I ran 13 zinc-doped crystals through VASP at the PBE level. The table gives their maximum atomic spin moment and substitution energy.

| crystal | crystal structure | defect | max. spin moment of an atom (μB) | substitution energy (eV) |
|---|---|---|---|---|
| Mg3BN3 | P6_3/mmc | Zn-doped, cell of 56 atoms | 0.10 | 3.640 |
| AlIn3O6 | R3 | Zn-doped, cell of 40 atoms | 0.10 | 5.676 |
| ScPO4 | I-4 | Zn-doped, cell of 24 atoms | 0.10 | 7.524 |
| Sc2Al2InN5 | R-3m | Zn-doped, cell of 40 atoms | 0.12 | 3.735 |
| Al2GaInO6 | Cm | Zn-doped, cell of 30 atoms | 0.13 | 5.485 |
| TaCo2 | cubic Laves | Zn-doped, cell of 24 atoms | 0.16 | 0.379 |
| Li4SiGeS6 | Cm | Zn-doped, cell of 36 atoms | 0.23 | 1.807 |
| Ni2Pd | I4/mmm | Zn-doped, cell of 27 atoms | 0.74 | −0.782 |
| AlFe | CsCl type | Zn-doped, cell of 32 atoms | 1.22 | 1.154 |
| HfMnBe24 | C2/m | Zn-doped, cell of 26 atoms | 2.43 | 0.421 |
| FeCo | CsCl type | Zn-doped, cell of 32 atoms | 2.76 | 0.497 |
| Fe9Co7 | Pm-3m | Zn-doped, cell of 32 atoms | 2.77 | 0.473 |
| FeAuPd6 | P4/mmm | Zn-doped, cell of 32 atoms | 3.28 | −0.978 |

Zn-doped ScPO4 has the highest substitution energy, at 7.524 eV. Zn-doped FeAuPd6 has the lowest, at −0.978 eV. If you sort by substitution energy, the maximum atomic spin moment mostly drops as you go. A higher substitution energy tends to mean a smaller maximum atomic spin moment. Zn-doped TaCo2 and Zn-doped AlFe are a counterexample. With 1.154 eV against 0.379 eV, Zn-doped AlFe has the higher substitution energy. But its maximum atomic spin moment is larger: 1.22 μB, against 0.16 μB for Zn-doped TaCo2. I split the table. The 3 crystals that contain oxygen average 6.228 eV in substitution energy. The remaining ones average 1.035 eV.

The defects are neutral. Their energies are for atoms exchanged with the pure elements.